# Minimum direct gaps for a set of crystals of space group Pbam: calculated values

The table below lists the minimum direct gaps of 10 crystals of space group Pbam, calculated with SCAN in VASP. The crystal structures used in these calculations had previously been relaxed with r2SCAN. The mean atomic mass listed in the table is not a result of the calculations but follows directly from the chemical formula.

| crystal | mean atomic mass (u) | minimum direct gap (eV) |
|---|---|---|
| Ca2PbO4 | 50 | 2.06 |
| Ca2SnO4 | 38 | 3.39 |
| Nb2Se5 | 83 | 0.32 |
| Nb2O5 | 38 | 3.02 |
| Ca2HfO4 | 46 | 4.30 |
| Ca2GeO4 | 31 | 3.46 |
| Sr2PbO4 | 64 | 1.92 |
| Nb2S5 | 49 | 0.64 |
| Ba2PbO4 | 78 | 1.94 |
| Ta2O5 | 63 | 3.42 |

- A larger minimum direct gap mostly goes together with a lower mean atomic mass in this table.
- The tendency does not hold for Ba2PbO4 and Nb2S5: with 1.94 eV the minimum direct gap of Ba2PbO4 is larger than the 0.64 eV of Nb2S5, while the mean atomic mass of Ba2PbO4, 78 u, is higher than that of Nb2S5, 49 u.
- Ca2SnO4 and Ta2O5 differ little in minimum direct gap, with 3.39 eV and 3.42 eV respectively, but considerably in mean atomic mass, with 38 u and 63 u.
- At the two ends of the range in minimum direct gap are Nb2Se5, with 0.32 eV, and Ca2HfO4, with 4.30 eV.
- Descending one group of the periodic table gives the series Nb2O5 3.02 eV, Nb2S5 0.64 eV, Nb2Se5 0.32 eV. The minimum direct gap decreases steadily along it.